Here are calculated formation energy, density and volume per atom for 14 crystals that contain gallium. The calculations were done with PET-OMat-S in UPET. The mean atomic mass needs no calculation and follows directly from each formula.

```
crystal              formation energy (eV/atom)  density (g/cm³)  mean atomic mass (u)  volume per atom (Å³)
Al2Ga3InN6 (C2/m)                         −0.32             6.44                 38.50                   9.9
AlGa2N3 (Cm)                              −0.82             5.07                 34.74                  11.4
YGa2N3 (Cmc2_1)                           −0.84             5.53                 45.06                  13.5
TaGa3 (I4/mmm)                            −0.16            10.11                 97.53                  16.0
Ga3P2N (Cmc2_1)                           −0.36             4.56                 47.52                  17.3
LiMg14Ga (Amm2)                           −0.03             1.97                 26.06                  21.9
Al2GaBSb2As2 (Cm)                         −0.07             4.61                 65.98                  23.8
Zn2GaAgSe4 (I-42m)                        −0.57             5.25                 78.03                  24.7
AlGaSbP (Pmm2)                            −0.27             4.11                 62.36                  25.2
Ga4SbAs3 (Amm2)                           −0.26             5.12                 78.18                  25.4
AlGa3In4As8 (I-4m2)                       −0.28             5.05                 80.93                  26.6
GaInTeS (Pm)                              −0.39             4.64                 86.05                  30.8
Al3GaInSb5 (Pm)                           −0.13             4.62                 87.43                  31.4
AlGaIn2Sb4 (Pmm2)                         −0.11             5.08                101.67                  33.2
```

I see a general tendency for a larger volume per atom to go with a higher mean atomic mass. AlGaSbP does not fit the trend. Compared with TaGa3, its volume per atom is larger (25.2 Å³ against 16.0 Å³), while its mean atomic mass is lower (62.36 u against 97.53 u). The largest volume per atom in the table belongs to AlGaIn2Sb4 (33.2 Å³), the smallest to Al2Ga3InN6 (9.9 Å³). These calculations say nothing about whether every crystal listed here can actually be made, and some are known only on paper.